### Computed refractive index and minimum optical phonon frequency across crystals that contain oxygen

The table below lists the refractive index and minimum optical phonon frequency of 10 crystals that contain oxygen, all calculated with PBE in VASP.

```
crystal             long-wavelength refractive index  min. optical phonon at Γ (cm⁻¹)
CaV2O6 (C2/m)                                  1.942                               76
Zn2GeSnO6 (R3)                                 2.171                              107
Y2Ti2O7 (Fd-3m)                                2.444                              -50
Sr2HfSnO6 (P4/mbm)                             2.081                              -72
NaNO3 (R3m)                                    1.507                             -109
SiSnN2O (Cc)                                   2.019                              114
Ca4As2O (I4/mmm)                               2.875                               94
HfSnO4 (P2_1/m)                                2.204                               67
MgZnW2O8 (P2)                                  2.193                               87
MgCd2WO6 (I4/m)                                2.420                             -167
```

If you compare the minimum optical phonon frequency with the refractive index, you will not find a consistent pattern in this table. The minimum optical phonon frequency ranges from -167 cm⁻¹ for MgCd2WO6 up to 114 cm⁻¹ for SiSnN2O.

In the table of phonon frequencies, a negative entry is the usual way of writing an imaginary frequency, and whenever one appears it tells us that the structure is not stable in the form we gave it. Calculations of this kind do not show whether all of these crystals can actually be made, and some of them exist only on paper.